Take 8 crystals of four elements. Their volume per atom and density were worked out with PBE in VASP, and that is what the table shows. The mean atomic mass is just the formula worked out, not something the calculations produce.

```
crystal	structure	volume per atom (Å³)	density (g/cm³)	mean atomic mass (u)
CsScTeSe	Fmmm	38.831	4.110	96.11
BaZrAl2Se6	I-42m	23.896	5.256	75.63
ZnIn4HgS8	F-43m	23.157	5.028	70.12
Hf2GeSnO8	I-4m2	12.567	7.447	56.36
Al2GaNi4Ge	P4/mmm	12.300	7.275	53.89
V7WCN5	Amm2	9.943	7.426	44.46
CaTi2PbO6	P4/mmm	12.114	6.018	43.90
Sr2NbFeO6	P4/mmm	12.791	5.452	42.00
```

Of all the crystals here, the volume per atom is largest for CsScTeSe (38.831 Å³) and smallest for V7WCN5 (9.943 Å³). If you sort by volume per atom, the densities tend to drop as you go, so a larger volume per atom mostly goes with a lower density.

Compare Hf2GeSnO8 with CaTi2PbO6. The volume per atom is larger for Hf2GeSnO8 (12.567 Å³ against 12.114 Å³), but the density of Hf2GeSnO8 is higher (7.447 g/cm³ against 6.018 g/cm³). Hf2GeSnO8 is denser than CaTi2PbO6 even though its volume per atom is larger, and the reason is simply that its atoms are heavier on average, 56.36 u against 43.90 u. If you split the table, the 3 crystals that contain oxygen come to a mean volume per atom of 12.491 Å³, and the rest to 21.625 Å³.

Calculations like these can't show whether every one of these crystals can be made, and some are known only on paper.